The table lists the maximum shift of a host atom, outward shift of the neighbours and defect formation energy of 10 magnesium vacancies, which we calculate with SevenNet-l3i5 in SevenNet.

```
crystal     crystal structure                                                                 defect  max. shift of a host atom (Å)  mean outward shift of neighbours (Å)  defect formation energy (eV)
MgScB4                   Pmmm                                           Mg vacancy, cell of 23 atoms                           0.07                                 0.018                           2.3
MgO                      R-3m  Mg vacancy, −2.4% biaxial strain in the (111) plane, cell of 31 atoms                           0.07                                 0.072                           8.0
Mg4TeSeS2                P3m1                    Mg vacancy (next to 3 S and 1 Se), cell of 31 atoms                           0.12                                 0.076                           4.4
MgCdSn2O6                  R3                                           Mg vacancy, cell of 39 atoms                           0.16                                 0.118                           7.8
MgCd2O3                 P-3m1                                           Mg vacancy, cell of 23 atoms                           0.18                                 0.175                           7.0
MgZnF4                   Cmmm    Mg vacancy, −2% biaxial strain in the (001) plane, cell of 23 atoms                           0.19                                 0.157                          12.0
Mg6BiSbAs2               Fmm2                            Mg vacancy (10-fold site), cell of 29 atoms                           0.20                                -0.058                           0.5
Mg3CdF8                  Cmmm                             Mg vacancy (site 2 of 2), cell of 23 atoms                           0.20                                 0.150                          12.2
MgTe                 wurtzite                                           Mg vacancy, cell of 35 atoms                           0.24                                -0.232                           0.5
Mg2ZnCdO4                  Pm                             Mg vacancy (site 2 of 2), cell of 31 atoms                           0.58                                 0.268                           7.8
```

Sorting by the maximum shift of a host atom leaves the outward shift of the neighbours without any clear pattern. Defect energies refer to neutral defects, with atoms exchanged with the pure elements.